Entries: 10 films with (010) faces. Columns: work function, mean nearest-neighbour distance and surface energy, as calculated with PBEsol in VASP.

```
crystal	crystal structure	film	work function (eV)	mean nearest-neighbour distance (Å)	surface energy (J/m²)
VRuO4(010)	P2_1/c	9.5 Å	5.44	1.8531	0.984
Si3GeC2(010)	Cc	5.1 Å	5.10	1.9394	1.550
Fe3Co(010)	Cmmm	4.0 Å	4.90	2.3591	2.679
NiSi(010)	Pmmn	16.3 Å	4.90	2.3179	1.914
Sb4Te5Se(010)	C2/m	6.3 Å	4.83	2.8766	0.507
TiNiSi(010)	Pnma	7.3 Å	4.52	2.3427	2.833
AgW3(010)	Immm	4.4 Å	4.50	2.6449	2.443
NiPdSi2(010)	Pmc2_1	5.8 Å	4.34	2.3256	2.006
NiPdSiGe(010)	Pmc2_1	17.7 Å	4.33	2.3512	1.853
SrPb(010)	Cmcm	6.1 Å	2.32	3.2909	0.364
```

The mean nearest-neighbour distance ranges from 1.8531 Å for VRuO4(010) to 3.2909 Å for SrPb(010). As a rule, though not without exceptions, a crystal with a larger mean nearest-neighbour distance has a smaller work function. Fe3Co(010) and NiPdSi2(010) run against this: Fe3Co(010) has the larger mean nearest-neighbour distance (2.3591 Å against 2.3256 Å), yet its work function is larger, 4.90 eV against 4.34 eV. NiPdSiGe(010) and Sb4Te5Se(010) give one more exception. Although the mean nearest-neighbour distance of Sb4Te5Se(010) is larger (2.8766 Å compared with 2.3512 Å), the work function of Sb4Te5Se(010) is larger: 4.83 eV compared with 4.33 eV for NiPdSiGe(010).